Below are the mean nearest-neighbour distance and work function of 16 films that contain germanium. All values come from rev-vdW-DF2 calculations run in CP2K.

<table>
<tr><th>crystal</th><th>crystal structure</th><th>film</th><th>mean nearest-neighbour distance (Å)</th><th>work function (eV)</th></tr>
<tr><td>Hf2Ge2BiSb(100)</td><td>–</td><td>8 Å, Bi at the surface</td><td>2.80</td><td>4.189</td></tr>
<tr><td>Hf2Ge2SbAs(100)</td><td>–</td><td>8 Å, As at the surface</td><td>2.75</td><td>4.429</td></tr>
<tr><td>HfTaNbGe6(001)</td><td>–</td><td>14 Å, Hf at the surface</td><td>2.69</td><td>4.136</td></tr>
<tr><td>ZrTaWSi2Ge(100)</td><td>–</td><td>8 Å, Zr at the surface</td><td>2.68</td><td>3.335</td></tr>
<tr><td>Hf2Nb3W3Si6Ge4(100)</td><td>–</td><td>12 Å, Hf at the surface</td><td>2.66</td><td>3.513</td></tr>
<tr><td>TaWSi2Ge2(100)</td><td>–</td><td>8 Å, Ge at the surface</td><td>2.61</td><td>4.507</td></tr>
<tr><td>Ti4PtSi2Ge(010)</td><td>–</td><td>7 Å, Pt at the surface</td><td>2.59</td><td>4.255</td></tr>
<tr><td>Ti4PdSi2Ge(010)</td><td>–</td><td>7 Å, Pd at the surface</td><td>2.56</td><td>4.302</td></tr>
<tr><td>Pt2Ge3Pb(100)</td><td>–</td><td>12 Å, Pb at the surface</td><td>2.56</td><td>4.216</td></tr>
<tr><td>PtGe2(100)</td><td>–</td><td>12 Å, Ge at the surface</td><td>2.49</td><td>4.897</td></tr>
<tr><td>IrGe(001)</td><td>Pnma</td><td>9.4 Å</td><td>2.49</td><td>4.742</td></tr>
<tr><td>AlPt2Ge3(100)</td><td>–</td><td>12 Å, Al at the surface</td><td>2.48</td><td>4.462</td></tr>
<tr><td>CuPt2Ge3(100)</td><td>–</td><td>12 Å, Cu at the surface</td><td>2.45</td><td>4.533</td></tr>
<tr><td>Pt2SiGe(010)</td><td>Pmc2_1</td><td>18.1 Å</td><td>2.43</td><td>4.853</td></tr>
<tr><td>RuGe(001)</td><td>P2_13</td><td>4.9 Å</td><td>2.42</td><td>4.878</td></tr>
<tr><td>TaWSi2GeC(100)</td><td>–</td><td>8 Å, C at the surface</td><td>2.25</td><td>4.757</td></tr>
</table>

There is an inverse tendency: where the work function is larger, the mean nearest-neighbour distance is usually smaller. Compare Hf2Ge2BiSb(100) and ZrTaWSi2Ge(100): the work function is 4.189 eV for Hf2Ge2BiSb(100) and 3.335 eV for ZrTaWSi2Ge(100), so Hf2Ge2BiSb(100) has the larger work function. Its mean nearest-neighbour distance is nevertheless larger, at 2.80 Å against 2.68 Å. Crystals that contain tungsten, 4 in total, average 4.028 eV in work function, compared with 4.491 eV for the remaining ones.